Table of density of states near the Fermi level, net spin moment per atom and work function for films that contain iron

11 films that contain iron were calculated with PBEsol in VASP 6.6.1. The table gives their density of states near the Fermi level, net spin moment per atom and work function.

```
crystal           crystal structure                     film  DOS within 0.2 eV of the Fermi level (states/eV per atom)  net moment per atom (μB)  work function (eV)
Fe3Te4Se2(010)                    –   9 Å, Se at the surface                                                       0.78                     0.257               4.929
FeCoNi2B2(110)                 Fmm2                    7.2 Å                                                       0.90                     0.566               4.712
Ga2Fe5Ge3(10-10)                  –   7 Å, Ga at the surface                                                       0.78                     0.689               4.470
Fe2Co3Si4(111)                    –   9 Å, Fe at the surface                                                       0.38                     0.690               4.093
FeCoB(010)                     Ima2                   10.0 Å                                                       0.86                     1.011               3.975
FeCu(111)                         –   8 Å, Fe at the surface                                                       1.02                     1.293               5.240
Mn4Fe9Pd2(001)                    –  13 Å, Pd at the surface                                                       1.17                     1.673               4.654
GaFe6Sn(0001)                     –   8 Å, Ga at the surface                                                       0.83                     1.696               4.773
Fe3Pt(111)                        –   8 Å, Pt at the surface                                                       1.21                     2.141               5.017
FeCo(010)                    P2_1/m                   11.8 Å                                                       0.98                     2.200               4.930
MnFe3(110)                   P4/mmm                    3.9 Å                                                       1.12                     3.000               4.179
```

Of all entries, MnFe3(110) reaches the largest net spin moment per atom (3.000 μB), while Fe3Te4Se2(010) has the smallest (0.257 μB). Where the density of states near the Fermi level is higher, the net spin moment per atom is usually larger too. Counterexample: Mn4Fe9Pd2(001), density of states near the Fermi level 1.17 states/eV per atom, net spin moment per atom 1.673 μB, against FeCo(010), density of states near the Fermi level 0.98 states/eV per atom, net spin moment per atom 2.200 μB. The density of states near the Fermi level is higher for Mn4Fe9Pd2(001), the net spin moment per atom smaller.